The longitudinal speed of sound, mean nearest-neighbour distance and Debye temperature of crystals of space group I4_1/amd from calculation

Below are the longitudinal speed of sound, mean nearest-neighbour distance and Debye temperature of 11 crystals of space group I4_1/amd, all calculated with PBEsol using the unnamed code.

```
crystal   longitudinal speed of sound (km/s)  mean nearest-neighbour distance (Å)  elastic Debye temperature (K)
GaCuTe2                                  3.9                                2.714                          251.0
IrO2                                     5.5                                1.974                          404.8
Co3Ni2Pt                                 5.7                                2.470                          460.8
CaHfN2                                   6.1                                2.214                          472.3
ThSiO4                                   6.2                                1.763                          420.8
PaYO4                                    6.2                                2.288                          465.7
NbO2                                     7.5                                2.003                          610.8
MgCr2O4                                  7.6                                1.965                          566.1
ZrGeO4                                   7.7                                1.814                          581.4
TaBO4                                    8.0                                1.565                          726.4
MnB                                      8.6                                1.964                          849.2
```

- In this set, GaCuTe2 has the largest mean nearest-neighbour distance and TaBO4 the smallest mean nearest-neighbour distance, with values of 2.714 Å and 1.565 Å.
- Where the mean nearest-neighbour distance is larger, the longitudinal speed of sound is mostly lower.
- PaYO4 does not follow this: its mean nearest-neighbour distance is larger than that of IrO2 (2.288 Å against 1.974 Å), yet its longitudinal speed of sound is higher (6.2 km/s against 5.5 km/s).
- The mean nearest-neighbour distance hardly differs between IrO2 (1.974 Å) and MnB (1.964 Å), while the longitudinal speed of sound does: 5.5 km/s against 8.6 km/s.